The elastic constant C11 and lattice parameter a of 14 crystals with the rock-salt structure were computed with VASP 6.6.1, using LDA, and are shown in the following table. The mean atomic mass column needs no calculation, since it follows from the formula alone.

| crystal | C11 (GPa) | a (Å) | mean atomic mass (u) |
|---|---|---|---|
| BaTe | 86.94 | 6.9008 | 132.5 |
| PbTe | 138.79 | 6.3953 | 167.4 |
| SnTe | 146.35 | 6.2482 | 123.2 |
| CeTe | 187.40 | 6.1913 | 133.9 |
| PbSe | 151.98 | 6.0493 | 143.1 |
| CaSe | 132.76 | 5.8027 | 59.5 |
| LaS | 236.74 | 5.7706 | 85.5 |
| GeSn | 154.91 | 5.6580 | 95.7 |
| ZrGe | 306.65 | 5.3756 | 81.9 |
| NbGe | 395.65 | 5.1662 | 82.8 |
| VSi | 356.99 | 4.7994 | 39.5 |
| AgF | 111.56 | 4.7880 | 63.4 |
| TaC | 805.21 | 4.4250 | 96.5 |
| TiC | 587.40 | 4.2654 | 29.9 |

On the whole, a larger lattice parameter a goes together with a lower elastic constant C11 in this table. One exception is CeTe. Its lattice parameter a is larger than that of AgF (6.1913 Å against 4.7880 Å), and still its elastic constant C11, at 187.40 GPa, is higher than that of AgF, at 111.56 GPa.